## Table of Debye temperature, estimated Vickers hardness and bulk modulus for crystals of space group Pmm2

Calculated Debye temperature, estimated Vickers hardness and bulk modulus of 16 crystals of space group Pmm2. Method PET-OMat-S, program UPET.

```
crystal	elastic Debye temperature (K)	estimated Vickers hardness (GPa)	bulk modulus (GPa)
AlGaIn2P4	355	5.7	69
Al3Ga3As2N4	479	8.8	118
In4Sb3P	205	3.2	40
In4SbAsP2	242	3.9	48
AlGaSbAs	297	5.0	53
AlBSbP	293	3.4	79
In4SbAs3	218	3.5	45
In3SbP2	245	3.9	48
AlGaInP3	387	6.2	72
AlInSbAs	252	4.0	49
Al5GaAs5P	387	6.1	68
Al3In3Sb2AsP3	285	4.3	55
Ga6As4PN	349	6.5	69
AlGaPN	552	9.9	111
AlGaSbP	332	5.4	59
AlGaIn2Sb3As	227	3.6	44
```

- Debye temperature is highest for AlGaPN (552 K) and lowest for In4Sb3P (205 K).
- Estimated Vickers hardness and Debye temperature tend to rise together in this table.
- For In4SbAsP2 the estimated Vickers hardness is higher than for AlBSbP (3.9 GPa, 3.4 GPa), but the Debye temperature is lower (242 K, 293 K).
- A further exception: although the estimated Vickers hardness of Ga6As4PN (6.5 GPa) is higher than that of Al5GaAs5P (6.1 GPa), the Debye temperature of Ga6As4PN (349 K) is lower than that of Al5GaAs5P (387 K).
- For the 3 crystals that contain nitrogen, the mean Debye temperature is 460 K, compared with 287 K for the rest.